Calculated minimum optical phonon frequency, transverse speed of sound and longitudinal speed of sound for crystals that contain nitrogen

This entry collects minimum optical phonon frequency, transverse speed of sound and longitudinal speed of sound for 11 crystals that contain nitrogen. None of the values is measured: I calculated all of them in MACE with MACE-MPA-0.

| crystal | min. optical phonon at Γ (cm⁻¹) | transverse speed of sound (km/s) | longitudinal speed of sound (km/s) |
|---|---|---|---|
| Ga3B2SbAs3N3 (P31m) | 63.5 | 2.3 | 4.489 |
| Ga5AsP3N (R3m) | 48.3 | 2.7 | 5.249 |
| NbCr3N4 (P4/mmm) | −108.5 | 2.8 | 6.018 |
| YAlIn2N4 (I-4) | 130.3 | 2.9 | 5.837 |
| Zr3Ta5N8 (Amm2) | 92.0 | 3.6 | 6.551 |
| Zr2SiN4 (Imma) | 77.5 | 3.7 | 7.247 |
| NbCrWN3 (P3m1) | 104.1 | 3.7 | 7.148 |
| Zr3HfN4 (Pm-3m) | 107.3 | 3.8 | 6.979 |
| LuZrN2 (R-3m) | 122.7 | 4.1 | 6.652 |
| AlGa5N6 (Cm) | 138.0 | 4.3 | 7.304 |
| TiMoN2 (Pmm2) | 195.2 | 4.5 | 8.890 |

A higher minimum optical phonon frequency mostly goes with a higher transverse speed of sound in this table. The tendency does not hold for YAlIn2N4 and Zr2SiN4: with 130.3 cm⁻¹ the minimum optical phonon frequency of YAlIn2N4 is higher than the 77.5 cm⁻¹ of Zr2SiN4, while the transverse speed of sound of YAlIn2N4, 2.9 km/s, is lower than that of Zr2SiN4, 3.7 km/s. Of the crystals listed, TiMoN2 has the highest minimum optical phonon frequency, 195.2 cm⁻¹, and NbCr3N4 the lowest, −108.5 cm⁻¹.

Imaginary frequencies are written here with a minus sign. When the table contains one, the structure is not stable in the form shown.